The following table gives mean nearest-neighbour distance and surface energy for each of 14 films with (001) faces, as calculated at the EAM level in LAMMPS 22 Jul 2025.

| crystal | crystal structure | film | mean nearest-neighbour distance (Å) | surface energy (J/m²) |
|---|---|---|---|---|
| Co(001) | Fd-3m | 4.3 Å | 2.38 | 3.22 |
| W(001) | bcc | 11.0 Å | 2.70 | 2.72 |
| TaNi3(001) | Pmmn | 13.5 Å | 2.48 | 2.72 |
| Fe(001) | bcc | 15.6 Å | 2.49 | 2.46 |
| Nb(001) | bcc | 13.2 Å | 2.79 | 2.36 |
| NiCu4(001) | C2/m | 16.3 Å | 2.52 | 2.28 |
| Ni(001) | fcc | 19.3 Å | 2.49 | 1.87 |
| Fe3Co2(001) | I4/mmm | 7.0 Å | 2.45 | 1.81 |
| CuAg(001) | C2/m | 12.9 Å | 2.63 | 1.20 |
| Au(001) | fcc | 12.2 Å | 2.83 | 0.92 |
| Mg2Ag5(001) | C2/m | 19.8 Å | 2.87 | 0.91 |
| Ag(001) | fcc | 10.3 Å | 2.87 | 0.70 |
| Pb(001) | fcc | 7.4 Å | 3.27 | 0.59 |
| MgPb(001) | C2/m | 21.4 Å | 3.22 | 0.54 |

The largest mean nearest-neighbour distance in the table belongs to Pb(001), at 3.27 Å, and the smallest to Co(001), at 2.38 Å. When the crystals are compared pairwise, the one with the higher surface energy mostly has the smaller mean nearest-neighbour distance. An exception is found in W(001) and Fe3Co2(001). The surface energy is 2.72 J/m² for W(001) and 1.81 J/m² for Fe3Co2(001), so W(001) has the higher surface energy, while its mean nearest-neighbour distance, 2.70 Å, is larger than that of Fe3Co2(001), 2.45 Å.